The table lists the maximum zone-centre phonon frequency without LO shift, linear thermal expansion coefficient at 300 K and transverse speed of sound of 11 crystals that contain vanadium, calculated with PBEsol in Quantum ESPRESSO.

```
crystal	structure	max. phonon at Γ, no LO shift (cm⁻¹)	linear thermal expansion at 300 K (×10⁻⁶/K)	transverse speed of sound (km/s)
VPt	P4/mmm	229.78	7.81	3.3
VPd	P4/mmm	241.47	9.38	3.4
VSe	WC type	312.68	9.47	3.7
VAl	Cmmm	336.76	8.99	4.2
V3Si	Pm-3n	352.73	7.12	2.4
TaV2	cubic Laves	373.87	6.44	1.9
VC	rock salt	573.11	6.51	6.2
VInO4	Cmcm	931.13	4.81	3.0
ScVO4	Cmcm	932.49	5.04	3.7
VGaO4	Cmcm	949.96	6.37	3.6
VAlO4	Cmcm	976.38	5.80	4.4
```

The linear thermal expansion coefficient at 300 K and the maximum zone-centre phonon frequency without LO shift tend to move in opposite directions: a larger linear thermal expansion coefficient at 300 K usually goes with a lower maximum zone-centre phonon frequency without LO shift. VSe and VPt break the pattern. The linear thermal expansion coefficient at 300 K is 9.47 ×10⁻⁶/K for VSe and 7.81 ×10⁻⁶/K for VPt, yet the maximum zone-centre phonon frequency without LO shift of VSe, 312.68 cm⁻¹, is higher than the 229.78 cm⁻¹ of VPt. The comparison of VGaO4 and VInO4 gives one more exception. For VGaO4, the linear thermal expansion coefficient at 300 K is 6.37 ×10⁻⁶/K and the maximum zone-centre phonon frequency without LO shift is 949.96 cm⁻¹, while for VInO4 they are 4.81 ×10⁻⁶/K and 931.13 cm⁻¹, so here the larger linear thermal expansion coefficient at 300 K comes with a maximum zone-centre phonon frequency without LO shift that is higher. VAlO4 has the highest maximum zone-centre phonon frequency without LO shift in the table, 976.38 cm⁻¹, and VPt has the lowest, 229.78 cm⁻¹.